# Calculated density and mean nearest-neighbour distance of crystals of space group R3m

The table lists the density and mean nearest-neighbour distance of 12 crystals of space group R3m, calculated with optB88-vdW in CP2K 2026.2. The column of mean atomic mass is derived from the formula and is not a result of the calculations.

| crystal | density (g/cm³) | mean atomic mass (u) | mean nearest-neighbour distance (Å) |
|---|---|---|---|
| TiWC | 10.626 | 81.24 | 2.11 |
| ScNbPS2 | 3.928 | 46.59 | 2.51 |
| AlGa4Sb5 | 4.974 | 91.47 | 2.70 |
| Ge2BiSb3Te8 | 6.162 | 124.31 | 3.05 |
| AlGa4N5 | 5.365 | 37.59 | 1.95 |
| ReTeS | 8.863 | 115.29 | 2.53 |
| NbSbN2Cl2 | 4.849 | 52.26 | 2.35 |
| Mg2Cd2TeS3 | 3.801 | 62.15 | 2.55 |
| BaTiO3 | 5.837 | 46.64 | 2.07 |
| AlGa4P5 | 3.636 | 46.07 | 2.39 |
| AlGa4As5 | 4.715 | 68.05 | 2.49 |
| Si3Sn2C5 | 4.551 | 38.17 | 1.88 |

The mean nearest-neighbour distance ranges from 1.88 Å for Si3Sn2C5 to 3.05 Å for Ge2BiSb3Te8. Crystals with a larger mean nearest-neighbour distance mostly have a higher mean atomic mass as well. An exception: ScNbPS2, with a larger mean nearest-neighbour distance than TiWC (2.51 Å against 2.11 Å), has a mean atomic mass of 46.59 u, which is lower than the 81.24 u of TiWC.